Table of electron affinity and band gap: films that contain oxygen

This table holds calculated electron affinity and band gap for 10 films that contain oxygen. The calculations were done in GPAW at the PBEsol level.

```
crystal	crystal structure	film	electron affinity (eV)	band gap (eV)
YOF(0001)	R-3m	6.3 Å	1.624	4.797
LuNbO4(110)	I4_1/amd	10.1 Å	3.735	3.706
ScTaO4(001)	C2/m	19.5 Å	3.356	3.390
BiVO4(001)	I4_1/a	5.8 Å	4.668	2.599
LuVO4(001)	I4_1/a	11.0 Å	4.894	2.497
PbSbAsO6(11-20)	P312	10.3 Å	4.683	2.488
TaNbO5(010)	Cm	5.8 Å	3.806	2.401
Cd2As2O7(110)	C2/m	5.5 Å	5.398	2.097
Nb2O5(100)	Pmmn	9.5 Å	4.355	1.972
PbO2(010)	–	15 Å, O at the surface	6.997	0.146
```

On the whole, a larger band gap goes together with a smaller electron affinity in this table. One exception is LuVO4(001). Its band gap is larger than that of Nb2O5(100) (2.497 eV against 1.972 eV), and still its electron affinity, at 4.894 eV, is larger than that of Nb2O5(100), at 4.355 eV. Another such case is BiVO4(001) compared with TaNbO5(010). The band gap of BiVO4(001), 2.599 eV, is larger than the 2.401 eV found for TaNbO5(010), yet the electron affinity of BiVO4(001) (4.668 eV) is larger than that of TaNbO5(010) (3.806 eV). No crystal in the table exceeds the band gap of YOF(0001), which is 4.797 eV, and none falls below that of PbO2(010), which is 0.146 eV.